Point defects in crystals that contain cobalt: calculated maximum atomic spin moment and density of states near the Fermi level

In a series of SIESTA calculations with optB88-vdW, the maximum atomic spin moment and density of states near the Fermi level were determined for 11 point defects in crystals that contain cobalt, and the table summarizes the outcome. The geometries entering the calculations had been obtained earlier by relaxation with PBEsol.

| crystal | crystal structure | defect | max. spin moment of an atom (μB) | DOS within 0.4 eV of the Fermi level (states/eV per atom) |
|---|---|---|---|---|
| Co7Ir3 | P3m1 | 14.3% Ni | 1.63 | 1.17 |
| Fe3Co2Ni | P4/mmm | Co-on-Ni antisite, cell of 24 atoms | 2.74 | 1.01 |
| Co3Cu3Pt2 | P-4m2 | 12.5% Ag | 1.68 | 1.01 |
| Co | hcp | 6.25% Pt | 1.59 | 1.00 |
| AlCo | R-3m | Fe-doped, cell of 32 atoms | 2.02 | 0.94 |
| Fe2Co3Ni3 | P-4m2 | 16.7% Li | 2.61 | 0.92 |
| CoCu2Pt3 | P3m1 | 8.33% Ir | 1.81 | 0.77 |
| Al2CoNi | P2/m | Pd-doped, cell of 32 atoms | 0.54 | 0.73 |
| CdCoAs | P4/nmm | As interstitial, cell of 25 atoms | 0.08 | 0.60 |
| Al4Co3Ir | P4/mmm | 16.7% Mn | 0.51 | 0.52 |
| Al2CoCu | P4/mmm | Cd-doped, cell of 32 atoms | 0.00 | 0.45 |

Of all the crystals listed, the Co-on-Ni antisite in Fe3Co2Ni shows the largest maximum atomic spin moment (2.74 μB) and Cd-doped Al2CoCu the smallest (0.00 μB). Crystals with a larger maximum atomic spin moment tend to have a higher density of states near the Fermi level as well, although the trend is not strict. An exception to the trend appears when Fe2Co3Ni3 with 16.7% Li is compared with Co7Ir3 with 14.3% Ni. The maximum atomic spin moment of Fe2Co3Ni3 with 16.7% Li, 2.61 μB, is larger than that of Co7Ir3 with 14.3% Ni, 1.63 μB, and still its density of states near the Fermi level is lower, 0.92 states/eV per atom against 1.17 states/eV per atom. Averaged over the 4 crystals that contain aluminium, the maximum atomic spin moment comes to 0.77 μB, compared with 1.73 μB for the others.